Using Quantum ESPRESSO with PBE, we calculated the electron affinity, band gap and ionisation energy of 11 films that contain indium. Here are the numbers.

```
crystal              crystal structure                     film  electron affinity (eV)  band gap (eV)  ionisation energy (eV)
Sc3AlInN5(010)                    Imm2                    9.0 Å                    2.80           1.21                     4.0
GaInS3(010)                         Cm                    7.7 Å                    4.40           1.92                     6.3
AlIn2N3(100)                         –  10 Å, In at the surface                    4.38           0.78                     5.2
AlInSe3(10-10)                     R32                    7.8 Å                    4.66           1.03                     5.7
InCuSeS(11-20)                     R3m                    4.0 Å                    4.05           1.39                     5.4
InTe(100)                       I4/mcm                    8.6 Å                    4.42           0.67                     5.1
In3Sb2As(100)                    I-4m2                    9.2 Å                    4.03           0.57                     4.6
InP(110)                   zinc blende                   10.5 Å                    4.14           1.04                     5.2
KInTe2(101)                     I4/mcm                    5.7 Å                    2.68           1.82                     4.5
InAlSb2(11-20)                     R3m                    4.5 Å                    3.78           1.21                     5.0
Ga2In2SbAsN2(11-20)                  –   7 Å, Sb at the surface                    4.25           0.20                     4.4
```

The electron affinity and the ionisation energy mostly move together here. A crystal with a larger electron affinity usually also has a higher ionisation energy. One exception is InTe(100) compared with InCuSeS(11-20): InTe(100) has the larger electron affinity of the two (4.42 eV against 4.05 eV), yet its ionisation energy is lower (5.1 eV against 5.4 eV). The ionisation energy is highest for GaInS3(010) (6.3 eV) and lowest for Sc3AlInN5(010) (4.0 eV).